### Density and mean nearest-neighbour distance of crystals that contain tellurium

For 14 crystals that contain tellurium, the density and mean nearest-neighbour distance given here were computed with rev-vdW-DF2, using CP2K.

```
crystal	structure	density (g/cm³)	mean nearest-neighbour distance (Å)
Ba2CuTeO2	P4/mmm	6.1	2.560
Pt4Te3Se5	P3m1	9.4	2.622
Hf2TiTe2Se4	P3m1	6.9	2.691
ScTaTe2Se2	P-6m2	6.7	2.759
GeBi2Te2Se2	Imm2	6.6	2.807
PdTe	NiAs type	8.7	2.836
Sc2Ge2Te5	R3m	5.4	2.853
HgCdTe2	P-4m2	6.5	2.869
HgCdTe2	P3m1	6.4	2.877
Sn4TeSe2S	Pmmm	5.7	3.012
Cd2Sn2Te3Se	Pmm2	6.4	3.025
CdBi4Te7	P-3m1	7.3	3.120
SnBi2Te4	I-4m2	6.8	3.167
SnPbTe2	P4/mmm	6.9	3.265
```

Plotted against each other, the mean nearest-neighbour distance and the density of these crystals scatter without a clear trend. No crystal here exceeds SnPbTe2 in mean nearest-neighbour distance, and none falls below Ba2CuTeO2, whose value of 2.560 Å compares with 3.265 Å for SnPbTe2. With a mean nearest-neighbour distance of 2.836 Å for PdTe and 2.853 Å for Sc2Ge2Te5, the two are close in this respect, whereas the density is 8.7 g/cm³ for PdTe and 5.4 g/cm³ for Sc2Ge2Te5.